Table of maximum shift of a host atom, outward shift of the neighbours and gap between filled and empty levels for oxygen vacancies

This table collects maximum shift of a host atom, outward shift of the neighbours and gap between filled and empty levels for 10 oxygen vacancies, all obtained from PBE calculations in VASP 6.6.1.

```
crystal    crystal structure                                                     defect  max. shift of a host atom (Å)  mean outward shift of neighbours (Å)  gap between filled and empty levels (eV)
Y2O3                    R-3c                                O vacancy, cell of 29 atoms                            0.1                                  0.06                                      1.29
Mg4CdO5                 R-3m                  O vacancy (site 3 of 3), cell of 39 atoms                            0.1                                 -0.01                                      1.57
Mg2Zr3O8              P6_3mc        O vacancy (next to 1 Mg and 3 Zr), cell of 25 atoms                            0.2                                 -0.03                                      1.50
Cd2P2O7                 C2/m                  O vacancy (site 1 of 3), cell of 32 atoms                            0.2                                 -0.19                                      2.43
Li2CuO2                 Immm                                O vacancy, cell of 24 atoms                            0.2                                  0.06                                      0.20
TaAsO5                  Pnma                  O vacancy (site 1 of 4), cell of 27 atoms                            0.3                                 -0.28                                      2.17
TiSnPb2O6               Pmm2                  O vacancy (site 1 of 5), cell of 29 atoms                            0.3                                  0.21                                      0.32
TiO2                    Pnma                  O vacancy (3-fold site), cell of 23 atoms                            0.3                                  0.01                                      0.20
TiSi2O6                 C222                 O vacancy (next to 2 Si), cell of 35 atoms                            0.3                                 -0.30                                      3.57
SiGeSn2O8               C2/m  O vacancy (next to 1 Ge, 1 Si and 1 Sn), cell of 35 atoms                            0.8                                 -0.11                                      1.55
```

Sorting by outward shift of the neighbours shows a tendency: a larger outward shift of the neighbours is usually paired with a smaller gap between filled and empty levels. The O vacancy in Y2O3 departs from the tendency relative to the O vacancy in TiO2: a larger outward shift of the neighbours (0.06 Å against 0.01 Å) with a larger gap between filled and empty levels (1.29 eV against 0.20 eV).